### Table of mean nearest-neighbour distance and formation energy for crystals of space group P3m1

We calculated the mean nearest-neighbour distance and formation energy of 9 crystals of space group P3m1 with PBE in GPAW. The table collects the results. The column of mean atomic mass comes from the formula, not from the calculations.

```
crystal     mean atomic mass (u)  mean nearest-neighbour distance (Å)  formation energy (eV/atom)
Si5Ge5Pb2                   76.5                                2.485                        0.21
CoCu                        61.2                                2.490                        0.06
AgSbTeSe                   109.1                                2.951                       -0.11
AlGa3Sb4                    90.4                                2.688                       -0.16
CoPd3Te2S2                  87.2                                2.583                       -0.17
GaIn2AsP2                   72.7                                2.504                       -0.29
Al2GaAs3                    58.1                                2.485                       -0.44
LiSbTeSe                    83.8                                2.903                       -0.52
Zn6TeS5                     56.7                                2.379                       -0.72
```

- The mean nearest-neighbour distance is largest for AgSbTeSe (2.951 Å) and smallest for Zn6TeS5 (2.379 Å).
- A higher mean atomic mass mostly goes with a larger mean nearest-neighbour distance.
- Against this tendency, Si5Ge5Pb2 has a higher mean atomic mass than CoCu (76.5 u and 61.2 u) and still a smaller mean nearest-neighbour distance (2.485 Å and 2.490 Å).